For 8 crystals that contain oxygen, the elastic constant C13, Poisson's ratio and Young's modulus were calculated at the SevenNet-l3i5 level using SevenNet 0.13.0. The results are collected in the following table.

```
crystal              C13 (GPa)  Poisson's ratio  Young's modulus (GPa)
Ba3HfSn2O9 (P4/mmm)         81            0.236                  230.3
Ba2MnHgO4 (P4/mmm)          10            0.215                   52.5
BaCaNb2O6 (P4/mmm)          88            0.335                  165.9
SnPbTeO2 (I4mm)             17            0.335                   43.0
W2MoO9 (P-3m1)             174            0.277                  284.4
CsNbO3 (P4mm)               36            0.298                   77.0
ZrTi2Pb3O9 (P-3m1)          61            0.245                  171.2
BaCaHf2O6 (P4/mmm)          78            0.270                  224.0
```

At one end of the Young's modulus range stands W2MoO9 with 284.4 GPa. At the other end stands SnPbTeO2 with 43.0 GPa. Crystals with a higher Young's modulus tend to have a higher elastic constant C13 as well. Compare BaCaHf2O6 and BaCaNb2O6: the Young's modulus is 224.0 GPa for BaCaHf2O6 and 165.9 GPa for BaCaNb2O6, so BaCaHf2O6 has the higher Young's modulus. Its elastic constant C13, however, is lower: 78 GPa against 88 GPa.

Whether every crystal in the list can be made is not decided by such calculations. Some of them are purely hypothetical.